**Minimum direct gaps of crystals that contain oxygen**

I calculated the minimum direct gaps of 14 crystals that contain oxygen with r2SCAN in GPAW, and the results are in the table below. I added the mean atomic mass for comparison. It comes from the formula, not from the calculations.

| crystal | structure | minimum direct gap (eV) | mean atomic mass (u) |
|---|---|---|---|
| NaLaO2 | R-3m | 4.913 | 48.47 |
| SrCaTi2O6 | Amm2 | 2.865 | 31.94 |
| CaMg2CdO4 | Cm | 2.436 | 33.14 |
| SnSiO4 | I-4 | 4.311 | 35.13 |
| NaHfTiBiO6 | F-43m | 1.780 | 55.43 |
| Ca2SnO4 | Pbam | 3.495 | 37.55 |
| Ca3SiO | Imma | 0.352 | 32.86 |
| NaSbO2 | C2/c | 1.778 | 44.19 |
| LaScSi2O7 | C2 | 5.421 | 32.00 |
| Bi2SO2 | P-3m1 | 2.300 | 96.40 |
| WTeO6 | Cmmm | 1.706 | 50.93 |
| Mg3Ti2ZnSi2O12 | P1 | 4.010 | 24.11 |
| Sr2TaInO6 | I4/m | 4.802 | 56.70 |
| BaHfSi3O9 | P-6c2 | 5.533 | 38.86 |

The mean atomic mass does not follow the minimum direct gap in any obvious pattern here. The minimum direct gap ranges from 0.352 eV for Ca3SiO to 5.533 eV for BaHfSi3O9. Whether every one of these crystals can be made is not something these calculations can tell us, and a few exist only on paper.